Crystals that contain lead compared by transverse speed of sound, longitudinal speed of sound, bulk modulus and Poisson's ratio

Each of the 9 crystals that contain lead in the table has its transverse speed of sound, longitudinal speed of sound, bulk modulus and Poisson's ratio listed, as calculated with PBEsol in VASP.

| crystal | structure | transverse speed of sound (km/s) | longitudinal speed of sound (km/s) | bulk modulus (GPa) | Poisson's ratio |
|---|---|---|---|---|---|
| Sr6SnPbO2 | Fm-3m | 2.6 | 4.24 | 47.63 | 0.18 |
| Si4PbC5 | I-4 | 5.3 | 8.52 | 193.93 | 0.19 |
| LaTiAlPbO6 | F-43m | 3.8 | 6.76 | 197.08 | 0.26 |
| Pb4Se3S | Pm-3m | 1.9 | 3.41 | 55.04 | 0.27 |
| Si5Pb | P3m1 | 2.9 | 5.32 | 72.50 | 0.29 |
| CdPbS2 | C2/m | 2.0 | 3.89 | 67.67 | 0.31 |
| CaPbC2O6 | R-3 | 2.4 | 4.88 | 74.93 | 0.35 |
| TiSnPb2O6 | Fm-3m | 2.3 | 5.23 | 176.00 | 0.37 |
| AgPb | P4/mmm | 0.8 | 2.59 | 66.77 | 0.45 |

For the bulk modulus, the two ends of the table are Sr6SnPbO2 at 47.63 GPa and LaTiAlPbO6 at 197.08 GPa. There is a tendency for the longitudinal speed of sound to be higher in crystals whose bulk modulus is higher. Compare AgPb with Sr6SnPbO2. With 66.77 GPa, AgPb has a higher bulk modulus than Sr6SnPbO2 (47.63 GPa), and still its longitudinal speed of sound of 2.59 km/s is lower than that of Sr6SnPbO2, which is 4.24 km/s.